UPET calculations with PET-OMat-S gave the mean nearest-neighbour distance, density, formation energy and Young's modulus of the 12 crystals of space group Imm2 set out in the table.

```
crystal,mean nearest-neighbour distance (Å),density (g/cm³),formation energy (eV/atom),Young's modulus (GPa)
Al2GaIn2Sb5,2.73,4.910,-0.1224,58
Al2CuAg,2.65,6.155,-0.0698,89
Al4In4Bi4As3P,2.62,5.586,-0.0877,53
FeCoNiPt,2.54,12.366,-0.0864,183
Ga7Sb4P3,2.54,4.900,-0.1988,83
Al7Sb4P3,2.54,3.529,-0.2916,84
Al6CoNiRu,2.46,4.450,-0.3489,106
Al3In2P5,2.42,3.380,-0.4658,102
CoIrRuSi6,2.33,6.728,-0.4281,163
TiTa5C3N3,2.10,12.110,-0.7630,385
V4Mn4N,2.05,7.122,-0.2864,237
Sc3CoB2C2,1.92,4.159,-0.4062,218
```

- Of the crystals listed, TiTa5C3N3 has the highest Young's modulus, at 385 GPa, whilst Al4In4Bi4As3P has the lowest, at 53 GPa.
- By and large, the Young's modulus falls as the mean nearest-neighbour distance rises. Crystals whose mean nearest-neighbour distance is larger tend to have a Young's modulus that is lower.
- Compare FeCoNiPt and Al3In2P5. Although FeCoNiPt has the larger mean nearest-neighbour distance (2.54 Å, with 2.42 Å for Al3In2P5), its Young's modulus is higher, at 183 GPa against 102 GPa.
- The 6 crystals that contain aluminium have a mean Young's modulus of 82 GPa, against 212 GPa for the others.